**Change in volume per atom, distance to the site's neighbours, maximum gap near the Fermi level and maximum atomic spin moment in point defects in crystals that contain zinc**

For 13 point defects in crystals that contain zinc, the change in volume per atom, distance to the site's neighbours, maximum gap near the Fermi level and maximum atomic spin moment given below were calculated with PBE using VASP 6.6.1.

```
crystal	crystal structure	defect	change in volume (%)	mean distance to neighbours (Å)	max. gap near the Fermi level (eV)	max. spin moment of an atom (μB)
ZnCd2S3	P3m1	Mn-doped, cell of 24 atoms	0.5	2.46	0.964	4.3
ZnGeO3	R-3	12.5% Cr	-0.2	1.94	1.093	2.0
MgZn5O6	R3	Cu-doped, cell of 24 atoms	-0.2	2.01	0.453	0.6
Mg5ZnO6	P2/m	N-doped, cell of 24 atoms	1.2	2.15	2.350	0.5
MgZnO2	P3m1	8.33% N, +2.4% biaxial strain in the (0001) plane	-0.2	2.02	1.183	0.4
ZnGa2O4	spinel	6.25% N	0.4	2.01	1.623	0.4
HfZn2SnO6	R3	25% Ag	2.4	2.22	1.689	0.3
MgZnF4	P-42_1m	Sb-doped, cell of 24 atoms	6.4	2.34	3.290	0.3
MgZnSi2N4	P2_1	6.25% C	1.1	1.82	2.488	0.3
Ca4ZnO5	I4/m	8.33% Ga	0.3	2.40	1.639	0.3
NaYZnN2	I4mm	Au-doped, cell of 25 atoms	0.0	2.03	0.756	0.3
MgZnW2O8	P2	Nb-doped, cell of 24 atoms	0.8	2.03	3.029	0.1
MgZnSi2O6	R3	7.14% Ga	1.0	1.99	4.122	0.1
```

In most cases the maximum gap near the Fermi level is larger where the change in volume per atom is larger. Although the change in volume per atom of HfZn2SnO6 with 25% Ag is larger than that of Nb-doped MgZnW2O8 (2.4 % against 0.8 %), its maximum gap near the Fermi level is smaller (1.689 eV against 3.029 eV). The tendency likewise fails for Mn-doped ZnCd2S3 and MgZnO2 with 8.33% N, since Mn-doped ZnCd2S3 combines the larger change in volume per atom, 0.5 % against -0.2 %, with a smaller maximum gap near the Fermi level, 0.964 eV against 1.183 eV.